**Comparing crystals that contain magnesium by band gap and mean nearest-neighbour distance**

For 11 crystals that contain magnesium, we calculated the band gap and mean nearest-neighbour distance with PBE, using VASP 6.6.1, and gathered the results in the table.

| crystal | structure | band gap (eV) | mean nearest-neighbour distance (Å) |
|---|---|---|---|
| MgAl4CdO8 | F-43m | 3.497 | 1.960 |
| Mg3AlBS6 | Pmn2_1 | 2.515 | 2.170 |
| Mg3Cd2O5 | R-3m | 1.625 | 2.195 |
| Mg2Zn3CdO6 | Pm | 1.216 | 2.146 |
| BaMgTe4 | P2_1/c | 1.017 | 2.965 |
| MgS2 | R-3m | 0.976 | 2.269 |
| MgZnCd8Se10 | Pm | 0.641 | 2.633 |
| MgAg2 | C2/c | 0.000 | 2.870 |
| SrMg2 | I4/mmm | 0.000 | 3.312 |
| MgGeAs2 | P3m1 | 0.000 | 2.480 |
| MgZr4AlC2 | P-6m2 | 0.000 | 2.517 |

Of all the crystals here, SrMg2 has the largest mean nearest-neighbour distance (3.312 Å) and MgAl4CdO8 the smallest (1.960 Å). Look down the table and a trend appears: crystals whose band gap is larger usually have a mean nearest-neighbour distance that is smaller. The trend does not hold for BaMgTe4 and MgGeAs2. With 1.017 eV against 0.000 eV, BaMgTe4 is the one whose band gap is larger, but its mean nearest-neighbour distance is larger (2.965 Å against 2.480 Å).